Below are 18 crystals that contain lanthanum with their density and volume per atom. All values come from PBE calculations run in Quantum ESPRESSO.

```
crystal              structure  density (g/cm³)  volume per atom (Å³)
LaCu2                   P6/mmm             7.06                  20.9
LaYS2                   P4/mmm             5.17                  23.4
La2CdPb                   Amm2             7.47                  33.2
La10Si3Ge3               P-62m             5.81                  30.2
La5Y3H8O8                P-4m2             5.24                  14.5
LaCrPO                  P4/nmm             5.58                  17.7
LaTaN2F2                Cmc2_1             7.13                  15.0
La4Zn8As3PC4              I4mm             5.99                  19.1
NaLaPI                  P4/mmm             4.36                  30.4
La3GaBr3                 Pm-3m             5.19                  33.2
La2Sn                 P6_3/mmc             6.79                  32.3
LaYNi2S6                P4/mmm             4.85                  18.4
LaCuAg                   P-6m2             7.41                  23.2
La2SO2                   P-3m1             5.68                  20.0
Ba2LaAg3O7                Pmmm             6.59                  16.5
LaFeO3        cubic perovskite             6.93                  11.6
LaVO4                 I4_1/amd             4.53                  15.5
LaFeO3                     R3m             6.47                  12.5
```

Of all entries, La2CdPb reaches the highest density with 7.47 g/cm³, while NaLaPI stays at 4.36 g/cm³, the lowest value listed. No clear trend connects the density with the volume per atom here. Density is the mean atomic mass divided by the volume per atom. With mass in u and volume in Å³, multiplying by 1.6605 gives g/cm³. Averaged over the 3 crystals that contain yttrium, the density is 5.09 g/cm³. For the rest it is 6.20 g/cm³.